**Density of states near the Fermi level, mean nearest-neighbour distance and density calculated for crystals of three elements**

We calculated the density of states near the Fermi level, mean nearest-neighbour distance and density of 8 crystals of three elements with RPBE, using SIESTA 5.4.2, and collect the results in the table below.

| crystal | DOS within 0.2 eV of the Fermi level (states/eV per atom) | mean nearest-neighbour distance (Å) | density (g/cm³) |
|---|---|---|---|
| Zr6BiSb (P-6m2) | 1.241 | 3.16 | 7.8 |
| VWN2 (Imm2) | 0.543 | 2.14 | 11.2 |
| V2WGe6 (C222) | 0.537 | 2.64 | 8.5 |
| NiAs2S6 (P-31m) | 0.935 | 2.40 | 3.8 |
| Ni2SiGe (Pmc2_1) | 0.317 | 2.34 | 6.8 |
| NiPtSi (Amm2) | 0.256 | 2.38 | 11.5 |
| Al3PN2 (P3m1) | 0.108 | 1.99 | 2.8 |
| Nb4Cu3Ir (P4/mmm) | 0.790 | 2.78 | 10.0 |

The highest density of states near the Fermi level in the table belongs to Zr6BiSb (1.241 states/eV per atom) and the lowest density of states near the Fermi level to Al3PN2 (0.108 states/eV per atom). A larger mean nearest-neighbour distance is, for most of the crystals, accompanied by a higher density of states near the Fermi level. This trend is not without exceptions. NiPtSi has a larger mean nearest-neighbour distance than VWN2 (2.38 Å against 2.14 Å), yet its density of states near the Fermi level is lower (0.256 states/eV per atom against 0.543 states/eV per atom). Although the mean nearest-neighbour distance is almost identical for NiAs2S6 (2.40 Å) and NiPtSi (2.38 Å), the density of states near the Fermi level differs markedly, at 0.935 states/eV per atom and 0.256 states/eV per atom, respectively.